Table of lattice parameter a and longitudinal speed of sound for crystals with the fcc structure

Here we collect the lattice parameter a and longitudinal speed of sound of 7 crystals with the fcc structure. The values come from calculations with optB88-vdW, run in VASP.

| crystal | a (Å) | longitudinal speed of sound (km/s) |
|---|---|---|
| Zr | 4.5089 | 4.53 |
| Hf | 4.4550 | 3.54 |
| Ti | 4.0820 | 5.85 |
| Al | 4.0527 | 5.95 |
| Pd | 3.9357 | 4.46 |
| Rh | 3.8301 | 6.14 |
| Co | 3.5068 | 6.10 |

There is an inverse trend between the lattice parameter a and the longitudinal speed of sound. Crystals with a larger lattice parameter a mostly show a lower longitudinal speed of sound. Ti and Pd go against this trend. Ti has the larger lattice parameter a of the two, 4.0820 Å against 3.9357 Å. Yet its longitudinal speed of sound is higher: 5.85 km/s against 4.46 km/s. In this table, the lattice parameter a of Zr is the largest, at 4.5089 Å. That of Co is the smallest, at 3.5068 Å.